# Worked example: maximum atomic spin moment and maximum gap near the Fermi level of point defects in crystals that contain oxygen

Consider the 15 point defects in crystals that contain oxygen in the table below, whose maximum atomic spin moment and maximum gap near the Fermi level have been obtained from PBE calculations run in Quantum ESPRESSO.

```
crystal	crystal structure	defect	max. spin moment of an atom (μB)	max. gap near the Fermi level (eV)
Cs2SrV4O12	P4/mmm	4.17% F	0.256	2.24
YAlO3	R-3c	16.7% N	0.519	3.31
SiO2	C2	25% Ag	0.278	3.21
ZnGeO3	R-3	Ge vacancy, cell of 39 atoms	0.428	1.70
Si2N2O	Cmc2_1	12.5% Bi	0.212	3.30
GaInO3	Cm	Hg-doped, cell of 30 atoms	0.126	0.70
MgZnO2	P3m1	16.7% Ag	0.512	0.35
ZrO2	rutile	25% F, +1% biaxial strain in the (001) plane	0.231	3.76
Zn2SiO4	I-42d	Zn-on-Si antisite, cell of 28 atoms	0.298	2.30
GeO2	C2	Ga-doped, cell of 24 atoms	0.158	3.36
CsRbCl2O6	R3m	Se-doped, cell of 30 atoms	0.192	4.19
Mg2TiGeO6	R3	In-doped, cell of 40 atoms	0.109	3.07
Li2TaNbO6	R3	Pd-doped, cell of 40 atoms	0.679	0.91
In2O3	Ia-3	In vacancy (site 1 of 2), cell of 39 atoms	0.407	0.90
HfO2	–	Hf vacancy, sheet, cell of 35 atoms	0.427	4.49
```

In this set of crystals, knowing the maximum atomic spin moment tells us little about the maximum gap near the Fermi level. Of all the crystals in the table, the Hf vacancy in HfO2 has the largest maximum gap near the Fermi level, 4.49 eV, and MgZnO2 with 16.7% Ag the smallest, 0.35 eV.